The electronic permittivity, static permittivity and effective hole mass of 14 crystals of three elements are listed in the table below. All values were calculated at the r2SCAN+D3(BJ) level with the unnamed plane-wave code.

```
crystal            electronic relative permittivity  static relative permittivity  hole mass (mₑ)
LaScO3 (P-6m2)                                3.679                            16           1.541
ZrGeO4 (I4_1/amd)                             4.158                            14           2.551
NaTaO2 (P6_3/mmc)                             6.967                            10           0.662
Ga2InP3 (I-4m2)                               9.473                            12           0.218
WSeS (P-3m1)                                 11.322                            11           0.753
ScAlO3 (R3c)                                  3.912                            15           1.107
SnSeS (P3m1)                                  7.885                            15           0.669
MgTiO3 (R3c)                                  4.709                            22           1.956
SiCN2 (Pmn2_1)                                5.123                             8           0.583
Al2InN3 (Cmc2_1)                              5.030                            10           0.677
GaBP2 (Cm)                                    9.717                            11           0.321
Na3Li5Se4 (P-43m)                             3.802                             8           0.749
ScInN2 (Pmn2_1)                               6.328                            12           1.083
ScAuO2 (R-3m)                                 6.700                            13           0.393
```

A tendency for the effective hole mass to be smaller in crystals whose electronic permittivity is higher can be seen in the table. An exception is found for WSeS and SiCN2. The electronic permittivity of WSeS is higher (11.322 against 5.123), yet its effective hole mass is larger (0.753 mₑ against 0.583 mₑ).